The table lists the outward shift of the neighbours, defect formation energy and maximum shift of a host atom of 13 point defects in crystals that contain aluminium, which I calculated with PET-OMat-S+D3(BJ) in UPET.

| crystal | crystal structure | defect | mean outward shift of neighbours (Å) | defect formation energy (eV) | max. shift of a host atom (Å) |
|---|---|---|---|---|---|
| Al2TeSe | R3m | Al vacancy (next to 1 Al and 3 Te), cell of 51 atoms | -0.7 | 1.45 | 1.28 |
| Al2SeS | P-6m2 | Al vacancy (next to 1 Al and 3 Se), cell of 31 atoms | -0.7 | 2.25 | 1.24 |
| Al4In3As7 | R3m | As vacancy (site 4 of 7), cell of 41 atoms | -0.2 | 3.25 | 0.96 |
| GaAlAs2 | Cm | As vacancy (site 1 of 4), −0.8% biaxial strain in the (100) plane, cell of 31 atoms | -0.2 | 3.18 | 0.55 |
| AlIn4As5 | R3m | In vacancy (site 2 of 4), cell of 29 atoms | -0.4 | 2.90 | 0.51 |
| LaYAl2O6 | R32 | Al-on-La antisite, cell of 40 atoms | -0.5 | 4.77 | 0.49 |
| AlGa2InAs4 | R3m | In vacancy, cell of 31 atoms | -0.4 | 2.52 | 0.47 |
| Al4GaAs5 | Imm2 | As vacancy (next to 2 Al and 2 Ga), cell of 29 atoms | -0.3 | 3.43 | 0.39 |
| AlGa2InO6 | R3 | In vacancy, cell of 39 atoms | 0.1 | 7.95 | 0.35 |
| Al2InP3 | P3m1 | Al vacancy (site 2 of 2), cell of 23 atoms | -0.1 | 4.89 | 0.26 |
| AlGaIn2N4 | P3m1 | In vacancy (site 1 of 2), cell of 31 atoms | 0.1 | 6.15 | 0.16 |
| ScAlN2 | P3m1 | N vacancy (site 7 of 8), cell of 47 atoms | -0.1 | 3.58 | 0.11 |
| Al3GaBiSb3 | Pmm2 | Sb-on-Bi antisite, cell of 32 atoms | -0.1 | -0.52 | 0.06 |

In general, where the maximum shift of a host atom is larger, the outward shift of the neighbours tends to be smaller. Compared with the Al-on-La antisite in LaYAl2O6, the As vacancy in Al4In3As7 has a larger maximum shift of a host atom (0.96 Å against 0.49 Å) and still an outward shift of the neighbours that is larger (-0.2 Å against -0.5 Å). The largest maximum shift of a host atom I found is that of the Al vacancy in Al2TeSe (1.28 Å). The smallest maximum shift of a host atom is that of the Sb-on-Bi antisite in Al3GaBiSb3 (0.06 Å).

The pure elements serve as the reference for exchanged atoms, and all defects are neutral.